**Computed mean nearest-neighbour distance and density of crystals that contain selenium**

The mean nearest-neighbour distance and density of 6 crystals that contain selenium were calculated with rVV10 in the unnamed code and are gathered in the table that follows. Mean atomic masses are listed for reference. They follow from the formulas rather than from the calculations.

\begin{tabular}{lrrr}
\hline
crystal & mean atomic mass (u) & mean nearest-neighbour distance (Å) & density (g/cm³) \\
\hline
ScGeSnSbSe3S2 (P3m1) & 73.23 & 2.774 & 4.85 \\
SeO2 (P2\_12\_12\_1) & 36.99 & 1.716 & 4.12 \\
NbWTe2Se2 (P3m1) & 114.98 & 2.675 & 7.70 \\
Sc2GeTe2Se2 (R-3m) & 82.24 & 2.757 & 4.82 \\
Pb3SeO6 (Cmcm) & 79.66 & 2.002 & 6.77 \\
Zr3SeS5 (R3) & 56.99 & 2.602 & 4.00 \\
\hline
\end{tabular}

The mean atomic mass and the density move largely in step, and a higher density is found mostly among the crystals whose mean atomic mass is higher. Not every pair follows it, however. For Sc2GeTe2Se2 the mean atomic mass is 82.24 u and for ScGeSnSbSe3S2 it is 73.23 u, so Sc2GeTe2Se2 has the higher mean atomic mass, but its density of 4.82 g/cm³ is lower than the 4.85 g/cm³ found for ScGeSnSbSe3S2. Of the crystals in the table, NbWTe2Se2 has the highest density, at 7.70 g/cm³, and Zr3SeS5 has the lowest, at 4.00 g/cm³.